Calculated band gap and ionisation energy across films with (100) faces

This table covers 14 films with (100) faces. Its columns show the band gap and ionisation energy. Each value is the result of a calculation with PBE+D3(BJ), done in SIESTA 5.4.2. The crystal structures were relaxed beforehand with a different method, PBE.

```
crystal         crystal structure    film  band gap (eV)  ionisation energy (eV)
K4I2O(100)                 I4/mmm  10.7 Å           1.45                   2.718
Rb2S3(100)                 Cmc2_1   7.6 Å           1.72                   3.953
Al2Ga3Sb5(100)              I-4m2   8.8 Å           0.69                   4.543
B2Te5(100)                   I4/m   8.0 Å           0.86                   4.847
InAlN2(100)                Pna2_1  11.5 Å           0.96                   5.114
Al3Ga2As5(100)              I-4m2   6.1 Å           0.35                   5.156
Ga2TeS2(100)               I4_1md  14.5 Å           1.79                   5.210
ZnSiN2(100)                Pna2_1  13.2 Å           2.09                   5.316
ZnCd2Te3(100)               I-4m2   4.6 Å           2.23                   5.352
MgZnO2(100)                Pmn2_1   8.3 Å           2.25                   5.625
ZnCd2Se3(100)               I-4m2   8.5 Å           1.61                   5.744
CdSO4(100)                 Pmn2_1   6.6 Å           2.86                   7.365
GeO2(100)                  rutile   6.7 Å           2.04                   8.214
SiGeO4(100)                  P2_1   4.4 Å           4.20                   8.220
```

The band gap and the ionisation energy tend to rise together. Where the band gap is larger, the ionisation energy is usually higher too. The tendency does not hold for K4I2O(100) and Al3Ga2As5(100). With 1.45 eV against 0.35 eV, K4I2O(100) has the larger band gap, but with 2.718 eV against 5.156 eV, its ionisation energy is lower. Rb2S3(100) and InAlN2(100) also go against the trend. Rb2S3(100) has the larger band gap, 1.72 eV against 0.96 eV. Yet its ionisation energy is lower, at 3.953 eV against 5.114 eV. At the top for band gap stands SiGeO4(100), with 4.20 eV. At the bottom stands Al3Ga2As5(100), with 0.35 eV.